Calculated density, degree of spin polarisation near the Fermi level and maximum atomic spin moment for crystals of space group P-6m2

We calculated the density, degree of spin polarisation near the Fermi level and maximum atomic spin moment for 8 crystals of space group P-6m2, using PBE in Quantum ESPRESSO 7.5, and collected the results in the table that follows.

```
crystal  density (g/cm³)  degree of spin polarisation (%)  max. spin moment of an atom (μB)
TiNbN2             6.884                            19.06                             0.382
PdRu4Si           10.578                             5.30                             0.748
Co6RuW            11.569                            15.74                             0.839
CoNiRu2           10.683                            12.58                             1.247
Co4GePb           10.630                            61.97                             1.359
CrW2N3            12.951                            43.48                             1.542
Co2CuAg            9.183                            70.55                             1.825
MgVHg6            12.090                            39.86                             2.863
```

Of all the crystals here, the degree of spin polarisation near the Fermi level is highest for Co2CuAg (70.55 %) and lowest for PdRu4Si (5.30 %). There is a tendency here: where the maximum atomic spin moment is larger, the degree of spin polarisation near the Fermi level is usually higher too. Compare CoNiRu2 with TiNbN2. The maximum atomic spin moment is larger for CoNiRu2 (1.247 μB against 0.382 μB), but the degree of spin polarisation near the Fermi level of CoNiRu2 is lower (12.58 % against 19.06 %). Usually PBE puts volumes slightly above the measured values, so densities end up slightly below them.